**Results for films that contain titanium (ionisation energy and minimum direct gap)**

What follows are calculated ionisation energy and minimum direct gap for 10 films that contain titanium. I did the calculations in the unnamed plane-wave code at the PBEsol level.

| crystal | crystal structure | film | ionisation energy (eV) | minimum direct gap (eV) |
|---|---|---|---|---|
| ZrTiO4(110) | C2/m | 3.7 Å | 7.4 | 3.8 |
| Zr5Ti5Se2O18(100) | – | 10 Å, Se at the surface | 6.9 | 2.1 |
| TiCdCu2S4(100) | I-42m | 10.9 Å | 6.3 | 0.9 |
| CdTiO3(10-11) | R-3 | 8.7 Å | 6.2 | 2.8 |
| Hf2Ti2SeO7(100) | – | 12 Å, Se at the surface | 6.0 | 1.3 |
| MgTiO3(0001) | R-3 | 18.5 Å | 5.9 | 3.6 |
| BaTiS4(001) | C2/c | 13.9 Å | 5.2 | 1.3 |
| Hf2Ti2TeO7(100) | – | 12 Å, Te at the surface | 5.1 | 0.5 |
| Ti3O5(001) | Cmcm | 5.0 Å | 4.7 | 0.9 |
| TiNiGe(110) | half-Heusler | 11.9 Å | 4.2 | 0.2 |

As far as I can see, minimum direct gap and ionisation energy tend to rise together here. I'd point out MgTiO3(0001) and TiCdCu2S4(100) as a counterexample. MgTiO3(0001) has a minimum direct gap of 3.6 eV and TiCdCu2S4(100) one of 0.9 eV, while their ionisation energies are 5.9 eV and 6.3 eV, so the ionisation energy of MgTiO3(0001) is lower. ZrTiO4(110) comes out on top in minimum direct gap at 3.8 eV, while TiNiGe(110) sits at the bottom with 0.2 eV. The 7 crystals that contain oxygen have a mean minimum direct gap of 2.1 eV. For the others it is 0.8 eV.